The table below lists the shear modulus and density of 11 crystals of space group Pm. All values were calculated with PET-OMat-S using UPET.

```
crystal         shear modulus (GPa)  density (g/cm³)
HfTi5C3N3                     171.9            6.662
IrRu7Si6Ge2                    99.3            8.980
Ni3OsB4                        94.8            9.866
Zr4Pd3PtSi2Ge2                 77.3            8.806
Ti4Ni4Si2GeSn                  66.8            6.525
Ti3CoSi3Ge                     61.2            5.147
Be2Ge2AsP3                     53.1            3.727
Co3NiSb3As5                    47.5            7.591
AlGa5As6                       38.8            4.803
AlGa3SbAs2P                    37.9            4.584
ZnCd2HgSe2S2                   18.0            5.567
```

Crystals with a higher density tend to have a higher shear modulus as well. An exception is ZnCd2HgSe2S2. Its density (5.567 g/cm³) is higher than that of Be2Ge2AsP3 (3.727 g/cm³), while its shear modulus (18.0 GPa) is lower than that of Be2Ge2AsP3 (53.1 GPa). Among the crystals in the table, Ni3OsB4 has the highest density (9.866 g/cm³), and Be2Ge2AsP3 has the lowest density (3.727 g/cm³).